Results for crystals that contain calcium: formation energy, Drude plasma energy and electron mean free path at 300 K

The table lists 10 crystals that contain calcium with their formation energy, Drude plasma energy and electron mean free path at 300 K. All values were calculated with r2SCAN in the unnamed code.

\begin{tabular}{lrrr}
\hline
crystal & formation energy (eV/atom) & Drude plasma energy (eV) & electron mean free path at 300 K (nm) \\
\hline
CaCuO2 (P4/mmm) & -1.9949 & 4.356 & 31.04 \\
Ca3MgO (Pm-3m) & -1.2391 & 3.868 & 11.42 \\
CaSi (Cmcm) & -0.6091 & 2.697 & 9.46 \\
CaPt5 (P6/mmm) & -0.5908 & 5.072 & 7.62 \\
CaNi2Ge2 (I4/mmm) & -0.5593 & 5.338 & 5.95 \\
CaCu2Ge2 (I4/mmm) & -0.4145 & 6.003 & 12.82 \\
CaSi2 (CdI2 type) & -0.4122 & 2.957 & 19.43 \\
CaCo2Ge2 (I4/mmm) & -0.4106 & 3.806 & 14.21 \\
CaAg2Ge2 (I4/mmm) & -0.3209 & 5.393 & 13.83 \\
CaMg3 (Fm-3m) & -0.0549 & 5.006 & 13.03 \\
\hline
\end{tabular}

Across these crystals, the Drude plasma energy says little about the electron mean free path at 300 K. Of all crystals in the table, CaCuO2 has the longest electron mean free path at 300 K and CaNi2Ge2 the shortest.